Using PBEsol in VASP, we calculated the mean nearest-neighbour distance and density of states near the Fermi level of 13 crystals that contain tungsten, and the results are listed below.

```
crystal,structure,mean nearest-neighbour distance (Å),DOS within 0.2 eV of the Fermi level (states/eV per atom)
TaWMoP3,Cm,2.4482,0.484
TaWSi2,Pmc2_1,2.5056,0.617
W3Mo,Pm-3n,2.5878,0.345
ZrTi2WC4,R-3m,2.1822,0.280
VW2Si3,Cm,2.4744,0.523
PtW,P4/mmm,2.7102,0.718
WMo3,P2/m,2.7132,0.580
W4Mo3,Fmmm,2.7188,0.535
Co3Cu3W2,Amm2,2.4720,0.877
Mn3Zn4W,P4/mmm,2.5576,0.558
ReW,Cmmm,2.6936,0.831
HfV2WSi4,Pm,2.4949,0.777
W3Mo,P2_1/m,2.7253,0.492
```

Knowing the mean nearest-neighbour distance of a crystal in this set tells you little about its density of states near the Fermi level. A similar mean nearest-neighbour distance does not guarantee a similar density of states near the Fermi level. For VW2Si3 the values are 2.4744 Å and 0.523 states/eV per atom, for HfV2WSi4 they are 2.4949 Å and 0.777 states/eV per atom. The table spans density of states near the Fermi level values from 0.280 states/eV per atom for ZrTi2WC4 up to 0.877 states/eV per atom for Co3Cu3W2.